**Static permittivity, effective electron mass and refractive index for a set of crystals of space group I4/mmm that contain chlorine**

For each of 6 crystals of space group I4/mmm that contain chlorine the table gives static permittivity, effective electron mass and refractive index from PBEsol calculations run in VASP 6.6.1.

```
crystal      static relative permittivity  electron mass (mₑ)  long-wavelength refractive index
Cs2SnBr2Cl4                           6.4               0.466                             1.782
Cs2SnBr4Cl2                           6.8               0.404                             1.839
K2Na3Cl5                              8.4               0.419                             1.575
Rb2SnBr2Cl4                           8.7               0.412                             1.777
Mg3H2Cl4                              8.9               0.646                             1.669
Ag3BrCl2                             13.7               0.226                             2.408
```

A larger effective electron mass generally goes with a lower refractive index here, though not in every case. The tendency fails for Cs2SnBr2Cl4 compared with K2Na3Cl5. Its effective electron mass is larger (0.466 mₑ against 0.419 mₑ), but its refractive index is higher (1.782 against 1.575).